The following table contains maximum shift of a host atom, gap between filled and empty levels and maximum atomic spin moment for 12 point defects in crystals that contain fluorine. The values were calculated with the unnamed code at the r2SCAN level.

```
crystal    crystal structure                                      defect  max. shift of a host atom (Å)  gap between filled and empty levels (eV)  max. spin moment of an atom (μB)
NaMgF3                  Pnma   F vacancy (3-fold site), cell of 39 atoms                           0.09                                      1.19                             0.019
CaF2                    Pnma   F vacancy (3-fold site), cell of 23 atoms                           0.04                                      1.17                             0.034
MgF2                  rutile                 F vacancy, cell of 23 atoms                           0.02                                      1.09                             0.019
RbCaF3      cubic perovskite                 F vacancy, cell of 39 atoms                           0.12                                      1.08                             0.029
HfSF2                 P4/mmm                 F vacancy, cell of 31 atoms                           0.14                                      1.00                             0.072
MnF2                P4_2/mnm                 F vacancy, cell of 23 atoms                           0.16                                      0.71                             4.272
MgZn3F8                 Immm   F vacancy (site 1 of 3), cell of 35 atoms                           0.19                                      0.44                             0.050
Cs3RbF4                Pm-3m  F vacancy (next to 6 Cs), cell of 31 atoms                           0.08                                      0.40                             0.022
KBe2BO3F2                R32                Be vacancy, cell of 35 atoms                           0.36                                      0.03                             0.417
K2SiF6                 Fm-3m                 K vacancy, cell of 35 atoms                           0.08                                      0.00                             0.042
KZnF3       cubic perovskite                 K vacancy, cell of 34 atoms                           0.09                                      0.00                             0.064
ZnF2                P4_2/mnm                Zn vacancy, cell of 23 atoms                           0.22                                      0.00                             0.181
```

Among the crystals listed, the Be vacancy in KBe2BO3F2 has the largest maximum shift of a host atom, at 0.36 Å, and the F vacancy in MgF2 the smallest, at 0.02 Å. Crystals with a larger maximum shift of a host atom tend to have a larger maximum atomic spin moment as well. An exception is formed by the F vacancy in NaMgF3 and the F vacancy in CaF2: the maximum shift of a host atom of the F vacancy in NaMgF3 (0.09 Å) is larger than that of the F vacancy in CaF2 (0.04 Å), yet its maximum atomic spin moment (0.019 μB) is smaller than that of the F vacancy in CaF2 (0.034 μB).